In the table, 18 crystals of three elements are listed together with their minimum direct gaps, obtained from WC calculations performed in GPAW. All structures were relaxed beforehand with PBEsol, and these geometries were kept for the present calculations. Mean atomic masses were derived from the formulas and are not outputs of the calculations.

| crystal | minimum direct gap (eV) | mean atomic mass (u) |
|---|---|---|
| MgCd2Te3 (I-4m2) | 1.132 | 105.32 |
| Zn2PI (P3m1) | 0.676 | 72.16 |
| PbZrO3 (cubic perovskite) | 2.312 | 69.28 |
| AlGaSe3 (Cm) | 0.934 | 66.72 |
| Ga2AsP (P3m1) | 0.910 | 61.34 |
| La2Sn2O7 (Fd-3m) | 2.833 | 57.02 |
| CaTa2O6 (P-31m) | 4.184 | 55.33 |
| BiVO4 (I4_1/a) | 2.040 | 53.99 |
| AlGa5P6 (R3) | 1.441 | 46.79 |
| ZnGeN2 (P2_1/c) | 1.632 | 41.51 |
| ScNbO4 (Cmmm) | 2.225 | 33.64 |
| Al6AsP5 (Pm) | 1.332 | 32.64 |
| GaAlN2 (R3m) | 2.749 | 31.18 |
| Si3SnO8 (R3m) | 3.251 | 27.58 |
| ScPO4 (I4_1/amd) | 4.917 | 23.32 |
| TiSi3O8 (R3m) | 4.389 | 21.68 |
| NaMgF3 (cubic perovskite) | 6.562 | 20.86 |
| B2CS (R3m) | 2.803 | 16.42 |

Of the crystals listed, NaMgF3 has the largest minimum direct gap, 6.562 eV, and Zn2PI has the smallest minimum direct gap, 0.676 eV. When the crystals are compared in pairs, the one with the higher mean atomic mass usually has the smaller minimum direct gap. Compare La2Sn2O7 and Al6AsP5: the mean atomic mass is higher for La2Sn2O7 (57.02 u against 32.64 u), whereas the minimum direct gap of La2Sn2O7 is larger (2.833 eV against 1.332 eV). This does not follow the tendency.